The table below lists the ionisation energy, band gap and electron affinity of 12 films that contain sulfur, as calculated with HSE06 in VASP. The crystal structures had been relaxed beforehand with another method, PBEsol.

```
crystal            crystal structure                     film  ionisation energy (eV)  band gap (eV)  electron affinity (eV)
Mg3Hg2SeS4(11-20)                R3m                    4.1 Å                   6.377          2.977                     3.4
RbAuS(100)                         –  10 Å, Au at the surface                   4.832          2.910                     1.9
NaS(11-20)                  P6_3/mmc                    4.5 Å                   4.360          2.900                     1.5
MgS2(11-20)                     R-3m                    3.9 Å                   6.312          2.854                     3.5
Mg5TeS4(100)                   I-4m2                    8.3 Å                   5.667          2.750                     2.9
ZrHfS4(010)                   P2_1/m                    3.8 Å                   7.021          2.738                     4.3
Cd2HgSeS2(11-20)                P3m1                    4.2 Å                   6.252          2.655                     3.6
NaBiS2(11-20)                   R-3m                   12.0 Å                   5.270          2.355                     2.9
MgHg2SeS2(11-20)                P3m1                    6.3 Å                   6.182          2.269                     3.9
InS(001)                        Pnnm                    7.9 Å                   5.931          2.034                     3.9
TaCuS3(001)                     Pnma                   11.7 Å                   6.168          1.210                     5.0
CdS(001)                   rock salt                   13.6 Å                   5.628          0.990                     4.6
```

- By and large, the electron affinity falls as the band gap rises in this table, so that a larger band gap usually means a smaller electron affinity.
- An exception is MgS2(11-20): its band gap is larger than that of NaBiS2(11-20) (2.854 eV against 2.355 eV), yet its electron affinity is larger (3.5 eV against 2.9 eV).
- The largest band gap in the table belongs to Mg3Hg2SeS4(11-20), at 2.977 eV, and the smallest to CdS(001), at 0.990 eV.